### Longitudinal speed of sound and Young's modulus for a set of crystals that contain oxygen

For 17 crystals that contain oxygen, the longitudinal speed of sound and Young's modulus were calculated with SevenNet-0 using SevenNet. The values are given below. It cannot be concluded from such calculations that every one of these crystals can be synthesised. Some are known only as hypothetical structures.

```
crystal     structure  longitudinal speed of sound (km/s)  Young's modulus (GPa)
TiSiO4          F-43m                                9.00                  68.61
Al2In2SiO8       C2/m                                6.78                 162.08
Cr3FeCo2O8       R-3m                                6.67                 122.22
MgCuO3            R-3                                6.66                 128.45
Mg4Zn3NiO8       P3m1                                6.41                 103.79
YTaSiGeO8         I-4                                6.32                 156.89
Al3In5O12          P1                                6.21                 177.04
BaSrHf2O6        Cmmm                                6.03                 235.25
La2AlGaO6        C2/m                                5.89                 138.40
CaCdSn2O6          R3                                5.68                 124.54
LuTaO4           Cmmm                                5.62                 206.77
La2TaSbO8          Cm                                5.39                 155.04
ZnCdO2           R-3m                                5.26                  96.27
Ba2LaVO6         C2/m                                5.10                  72.79
LaLuTa2O8          C2                                5.01                 149.49
La2Cu2PbO6     I4/mmm                                4.77                  98.11
NaInO          P4/mmm                                3.98                  64.71
```

Of all entries, TiSiO4 has the highest longitudinal speed of sound, at 9.00 km/s, while NaInO has the lowest longitudinal speed of sound, at 3.98 km/s. When Young's modulus is compared with longitudinal speed of sound, no clear pattern is found for these crystals. When only the 3 crystals that contain silicon are considered, the mean longitudinal speed of sound is 7.37 km/s. The rest average 5.62 km/s.